Calculated values of bulk modulus and volume per atom: crystals that contain calcium

Listed here are 18 crystals that contain calcium together with their bulk modulus and volume per atom, as calculated in VASP 6.6.1 at the r2SCAN level.

| crystal | bulk modulus (GPa) | volume per atom (Å³) |
|---|---|---|
| CaTeO4 (I4_1/a) | 87 | 13.202 |
| CaCd3F8 (Pm-3m) | 108 | 13.243 |
| Ca3CdF8 (Pm-3m) | 96 | 13.419 |
| CaSnO3 (R-3) | 138 | 13.470 |
| BaCaZr2O6 (P4/mmm) | 165 | 14.394 |
| Ca3PbF8 (Pm-3m) | 87 | 14.449 |
| CaPb3F8 (Pm-3m) | 80 | 16.300 |
| CaAg3 (Cu3Au type) | 61 | 20.621 |
| Ca3PbO (Pm-3m) | 58 | 22.862 |
| CaS (rock salt) | 61 | 23.157 |
| CaGe2 (R-3m) | 57 | 23.447 |
| CaGe2 (P6_3mc) | 56 | 23.482 |
| CaMgSe2 (P4/mmm) | 58 | 23.563 |
| CaCl2 (fluorite) | 43 | 25.116 |
| CaIn (CsCl type) | 38 | 28.401 |
| CaMgInAgSe4 (I-4) | 45 | 29.244 |
| Ca3AsBr3 (Pm-3m) | 38 | 29.771 |
| K5SrCaP3 (I-4m2) | 24 | 32.440 |

In terms of bulk modulus, BaCaZr2O6 comes top with 165 GPa and K5SrCaP3 bottom with 24 GPa. There is a broad tendency for the volume per atom to fall as the bulk modulus rises, with some exceptions. BaCaZr2O6 and CaTeO4 run against this trend. The bulk modulus of BaCaZr2O6 is higher (165 GPa versus 87 GPa), while its volume per atom is larger (14.394 Å³ versus 13.202 Å³). Averaged over the 4 crystals that contain oxygen, the bulk modulus is 112 GPa, compared with 61 GPa for the others.